## Calculated electron affinity, minimum direct gap and ionisation energy for films with (11-20) faces

For 14 films with (11-20) faces the calculated electron affinity, minimum direct gap and ionisation energy are given below. The calculations used HSE06@PBE and were run in GPAW 26.7.0. Structural relaxation was done beforehand with LDA.

```
crystal          crystal structure    film  electron affinity (eV)  minimum direct gap (eV)  ionisation energy (eV)
Pb3TeSeS(11-20)               P3m1   6.4 Å                   3.883                     1.15                    4.68
Li3Sb(11-20)              P6_3/mmc  11.4 Å                   3.346                     1.17                    4.52
InAlSb2(11-20)                 R3m  11.1 Å                   3.918                     1.31                    4.95
LiZnSb(11-20)               P6_3mc   8.7 Å                   3.109                     1.38                    4.22
GaInN2(11-20)                 P3m1  10.0 Å                   4.273                     1.75                    6.02
In3AsP2(11-20)                P3m1   4.2 Å                   3.335                     2.44                    5.61
ZnSiN2(11-20)                  R3m   6.1 Å                   3.720                     2.87                    6.57
CsICl2(11-20)                 R-3m   9.0 Å                   3.184                     3.36                    6.37
Al2CO(11-20)                 P-6m2   6.9 Å                   2.518                     3.63                    5.88
Mg2SeS(11-20)                  R3m   6.1 Å                   2.829                     3.83                    6.63
AlGaO3(11-20)                  R3c   7.3 Å                   4.240                     4.10                    8.34
LiNbO3(11-20)                  R3c   7.6 Å                   3.635                     4.65                    8.28
BN(11-20)                 wurtzite   5.1 Å                   1.963                     5.44                    7.41
Sr2CaF6(11-20)               P-3m1   5.9 Å                   0.802                     7.28                    8.09
```

Sr2CaF6(11-20) has the largest minimum direct gap here, at 7.28 eV, and Pb3TeSeS(11-20) the smallest, at 1.15 eV. Broadly, a higher ionisation energy comes with a larger minimum direct gap in this table, although the pattern is not strict. For Pb3TeSeS(11-20) and LiZnSb(11-20) the order is different: Pb3TeSeS(11-20) has the higher ionisation energy (4.68 eV versus 4.22 eV), while its minimum direct gap (1.15 eV) is smaller than that of LiZnSb(11-20) (1.38 eV). For the 3 entries that contain antimony, the mean minimum direct gap is 1.29 eV. The remaining entries give 3.68 eV.